Energy above the bulk and mean nearest-neighbour distance for a set of sheets that contain tellurium

Below are 11 sheets that contain tellurium with their energy above the bulk and mean nearest-neighbour distance. The values come from calculations with CHGNet 0.3.0+D3(BJ), run in the chgnet package.

| crystal | form | energy above the bulk (J/m²) | mean nearest-neighbour distance (Å) |
|---|---|---|---|
| WTeSe | 3 layers | 0.639 | 2.615 |
| MnBi2Te4 | single layer | 0.342 | 2.943 |
| Sb4Te3Se3 | single layer | 0.383 | 2.896 |
| MoTeSe | 4 layers | 0.655 | 2.607 |
| Bi2Te3 | single layer | 0.369 | 3.106 |
| Ga2TeSe | single layer | 0.409 | 2.513 |
| Sb2Te2Se | 3 layers | 0.391 | 2.976 |
| BiSbTe3 | 2 layers | 0.374 | 3.039 |
| Sb2Te3 | 3 layers | 0.379 | 3.022 |
| W2TeS3 | single layer | 0.530 | 2.453 |
| As2Te3 | single layer | 0.541 | 2.778 |

The largest value of the mean nearest-neighbour distance is 3.106 Å, for Bi2Te3. The smallest is 2.453 Å, for W2TeS3. The energy above the bulk and the mean nearest-neighbour distance tend to move in opposite directions. A higher energy above the bulk mostly goes with a smaller mean nearest-neighbour distance. One exception is WTeSe. It has a higher energy above the bulk than Ga2TeSe (0.639 J/m² against 0.409 J/m²), but a larger mean nearest-neighbour distance (2.615 Å against 2.513 Å).